## Results for crystals of three elements: band gaps

For 14 crystals of three elements, the band gaps were calculated with HSE03 using VASP, and the results are collected in the table below. All structures were first relaxed with PBEsol and then used unchanged in the calculations. The mean atomic mass in the table is not a calculated result but follows directly from the chemical formula.

| crystal | structure | band gap (eV) | mean atomic mass (u) |
|---|---|---|---|
| YAl3N4 | Cmmm | 2.7 | 28.2 |
| AlGa3P4 | P-43m | 2.1 | 45.0 |
| WMoSi4 | P2 | 0.2 | 65.4 |
| Y2InN3 | Immm | 2.1 | 55.8 |
| Si2GeN4 | spinel | 4.5 | 26.4 |
| CdZnS2 | P3m1 | 2.4 | 60.5 |
| CaZnSe2 | P3m1 | 2.2 | 65.8 |
| Ga4AsP3 | Amm2 | 1.9 | 55.8 |
| HfSiO4 | I4_1/amd | 7.0 | 45.1 |
| AlIn2N3 | P3m1 | 1.2 | 49.8 |
| CaTiO3 | R3m | 3.5 | 27.2 |
| GaInAs2 | R3m | 0.3 | 83.6 |
| Ga3InAs4 | P-43m | 0.8 | 78.0 |
| Li3SbS3 | R-3 | 2.6 | 34.1 |

Sorting the table by band gap shows the mean atomic mass generally decreasing, with some exceptions. CaZnSe2 and AlIn2N3 go against this tendency. CaZnSe2 has the larger band gap (2.2 eV against 1.2 eV), yet its mean atomic mass is higher (65.8 u against 49.8 u).